Computed density and volume per atom for a set of crystals of space group Cmmm that contain tin

The table below lists the density and volume per atom of 19 crystals of space group Cmmm that contain tin, calculated with MACE-MPA-0 in MACE 0.3.16. It should be added that the mean atomic mass follows from the formula alone and is not an outcome of the calculations.

```
crystal,density (g/cm³),volume per atom (Å³),mean atomic mass (u)
FeIr2Sn3,11.391,19.35,133
Sn,6.750,29.20,119
FeCo2Sn3,8.502,17.25,88
MgCdSn2Se4,5.680,25.21,86
Ge3Sn,6.323,22.10,84
CeNi4Sn,8.782,15.56,82
Sn4SeS3,5.226,25.81,81
Zr2SnPb3O9,8.066,14.64,71
Ge3SnS4,4.496,21.46,58
Ba2SrSn3O9,6.636,14.39,57
MoSnS4,4.397,21.58,57
Ba2CaSn3O9,6.336,14.24,54
Ba2SrZr2SnO9,5.991,14.92,54
Hf2SiSnO8,7.680,11.38,53
MoSnO4,6.240,12.36,46
HfSiGeSnO8,6.830,10.65,44
CrSnO4,5.748,11.30,39
VSnO4,5.667,11.41,39
SiGeSn2O8,6.058,10.65,39
```

The data suggest a general tendency: where the volume per atom is larger, the mean atomic mass is usually higher too. An exception is Sn4SeS3. Its volume per atom (25.81 Å³) is larger than that of FeIr2Sn3 (19.35 Å³), yet its mean atomic mass, 81 u, is lower than the 133 u of FeIr2Sn3.

MoSnS4 and CeNi4Sn likewise do not follow the tendency. MoSnS4 shows the larger volume per atom, 21.58 Å³ compared with 15.56 Å³ for CeNi4Sn, but its mean atomic mass, 57 u, is lower than the 82 u of CeNi4Sn. The mean volume per atom is 12.59 Å³ for the 10 entries that contain oxygen and 21.95 Å³ for all other entries.